Calculated change in volume per atom and distance to the site's neighbours for bismuth-doped crystals

The following change in volume per atom and distance to the site's neighbours of 6 bismuth-doped crystals were calculated with the unnamed code at the PBE+D3(BJ) level.

```
crystal,crystal structure,defect,change in volume (%),mean distance to neighbours (Å)
ZrGeTe4,Cmc2_1,"Bi-doped, cell of 36 atoms",-0.548,3.0312
WMoTe2Se2,P3m1,"Bi-doped, cell of 24 atoms",-0.038,2.8763
Sb2Se3,Pnma,"Bi-doped, cell of 40 atoms",0.888,3.0509
MgZnCl4,C2/m,"Bi-doped, +1.6% biaxial strain in the (100) plane, cell of 36 atoms",1.310,2.8452
TaSe2,P6_3/mmc,"Bi-doped, cell of 24 atoms",4.005,2.8149
VWSe2S2,P3m1,"Bi-doped, cell of 24 atoms",5.272,2.7037
```

The distances to the site's neighbours span 2.7037 Å (Bi-doped VWSe2S2) to 3.0509 Å (Bi-doped Sb2Se3). Where the change in volume per atom is larger, the distance to the site's neighbours is mostly smaller. Bi-doped Sb2Se3 and Bi-doped ZrGeTe4 go against this tendency: Bi-doped Sb2Se3 has the larger change in volume per atom (0.888 % against −0.548 %), yet its distance to the site's neighbours is larger (3.0509 Å against 3.0312 Å).